### Silver-doped crystals, calculated substitution energy, distance to the site's neighbours and change in volume per atom

Calculations with PET-OMAD-S in UPET 0.3.1 gave substitution energy, distance to the site's neighbours and change in volume per atom for 7 silver-doped crystals, as tabulated below.

```
crystal     crystal structure                      defect  substitution energy (eV)  mean distance to neighbours (Å)  change in volume (%)
CuOsO3                   R-3c  Ag-doped, cell of 40 atoms                      1.02                            2.147                   1.2
Zr2Ir                  I4/mcm  Ag-doped, cell of 24 atoms                      2.01                            2.841                   0.2
Ta6In5               P6_3/mmc  Ag-doped, cell of 44 atoms                      0.81                            2.935                  -0.3
InNi                   P6/mmm  Ag-doped, cell of 36 atoms                      1.48                            2.609                  -0.3
InPt7                   Fm-3m  Ag-doped, cell of 32 atoms                      1.36                            2.782                  -0.5
Mg16ScAl12              I-43m  Ag-doped, cell of 29 atoms                      0.08                            3.251                  -0.9
La4Pb3                  I-43d  Ag-doped, cell of 28 atoms                      0.65                            3.311                  -1.0
```

Change in volume per atom generally runs against distance to the site's neighbours: crystals whose distance to the site's neighbours is larger mostly have a smaller change in volume per atom. Ag-doped Zr2Ir and Ag-doped InNi do not fit this pattern. Distance to the site's neighbours is larger for Ag-doped Zr2Ir (2.841 Å against 2.609 Å), while its change in volume per atom is larger (0.2 % against -0.3 %). The defects are neutral. Their energies are for atoms exchanged with the pure elements.